Change in volume per atom and substitution energy of cadmium-doped crystals that contain aluminium

For each of 12 cadmium-doped crystals that contain aluminium, the change in volume per atom and substitution energy were calculated with PET-OMAD-S in UPET 0.3.1 and entered in the table below.

| crystal | crystal structure | defect | change in volume (%) | substitution energy (eV) |
|---|---|---|---|---|
| Al2GaIn2Sb5 | Imm2 | Cd-doped, cell of 30 atoms | -0.21 | 0.424 |
| Li2AlGa2Ge | Cm | Cd-doped, cell of 24 atoms | 1.59 | 0.468 |
| MnAl12 | Im-3 | Cd-doped, cell of 26 atoms | 1.37 | 0.486 |
| Al | fcc | Cd-doped, cell of 27 atoms | 1.42 | 0.515 |
| Al3Cu | P4/mmm | Cd-doped, cell of 32 atoms | 1.39 | 0.541 |
| AlGa2Sb3 | P3m1 | Cd-doped, cell of 36 atoms | 0.76 | 0.620 |
| TiAl6Mo | C2/m | Cd-doped, cell of 24 atoms | 1.29 | 0.661 |
| Ti3Al8Mo | Imm2 | Cd-doped, cell of 24 atoms | 1.29 | 0.685 |
| AlCu | R-3m | Cd-doped, cell of 32 atoms | 1.44 | 0.694 |
| Al3Pd2 | P-3m1 | Cd-doped, cell of 30 atoms | 1.49 | 1.199 |
| GaAlP2 | P-4m2 | Cd-doped, cell of 32 atoms | 1.27 | 1.662 |
| AlCo2Si2 | P-3m1 | Cd-doped, cell of 45 atoms | 1.38 | 2.376 |

No crystal in the table exceeds Cd-doped Li2AlGa2Ge in change in volume per atom (1.59 %), and none falls below Cd-doped Al2GaIn2Sb5 (-0.21 %). No clear relation between the substitution energy and the change in volume per atom appears in this table. Dividing the table by whether the crystals contain gallium gives a mean change in volume per atom of 0.85 % for the 4 that do and 1.38 % for those that do not.

The defects are neutral, and their energies refer to atoms exchanged with the pure elements.